Table of density, formation energy and mean nearest-neighbour distance, crystals of space group Cmcm

Calculated density, formation energy and mean nearest-neighbour distance for 6 crystals of space group Cmcm follow. Method: vdW-DF, program: SIESTA 5.4.2. Mean atomic mass is not a calculated result. It follows from the formula.

| crystal | density (g/cm³) | mean atomic mass (u) | formation energy (eV/atom) | mean nearest-neighbour distance (Å) |
|---|---|---|---|---|
| Li4GeS4 | 2.099 | 25.40 | -1.2052 | 2.36 |
| Li4GeS2O2 | 2.395 | 21.83 | -1.5694 | 2.07 |
| LaAu | 9.542 | 167.94 | -0.8628 | 3.21 |
| ZrSi2 | 4.617 | 49.13 | -0.5074 | 2.62 |
| NbSi2 | 5.183 | 49.69 | -0.2157 | 2.56 |
| HfSi2 | 7.573 | 78.22 | -0.4012 | 2.60 |

LaAu has the highest density, 9.542 g/cm³. Li4GeS4 has the lowest, 2.099 g/cm³. In most pairs of crystals, the one with the higher density also has the higher mean atomic mass.

Li4GeS2O2 and Li4GeS4 break the pattern. Density: 2.395 g/cm³ for Li4GeS2O2, 2.099 g/cm³ for Li4GeS4. Mean atomic mass: 21.83 u for Li4GeS2O2, 25.40 u for Li4GeS4, so the mean atomic mass of Li4GeS2O2 is lower. Density is mean atomic mass divided by volume per atom. The atoms of Li4GeS4 are heavier than those of Li4GeS2O2, but they also occupy more space, 20.10 Å³ against 15.14 Å³. The larger volume per atom makes Li4GeS4 the less dense of the two.